Table: volume per atom and density for crystals of three elements

Runs with PET-MAD-S 1.6 in UPET give the volume per atom and density of 7 crystals of three elements shown below. The atomic mass column needs no calculation. Each value derives from the formula.

```
crystal    structure  volume per atom (Å³)  density (g/cm³)  mean atomic mass (u)
BeAgSb        P6_3mc                 19.93             6.63                    80
SrRu2As2      I4/mmm                 20.02             7.29                    88
AlB2P3          P3m1                 14.27             2.75                    24
TaVSe5          Cmmm                 36.98             4.02                    90
Si4GeC          Imm2                 16.68             3.27                    33
Na2Nb3S6         R32                 19.65             3.97                    47
Zr5Hf3Si8         Pm                 17.41             7.25                    76
```

As a rule, where the mean atomic mass is higher, the volume per atom is larger too. Not every pair follows the rule. The mean atomic mass of Zr5Hf3Si8 is higher than that of Na2Nb3S6, 76 u against 47 u, yet its volume per atom, 17.41 Å³, is smaller than that of Na2Nb3S6, 19.65 Å³.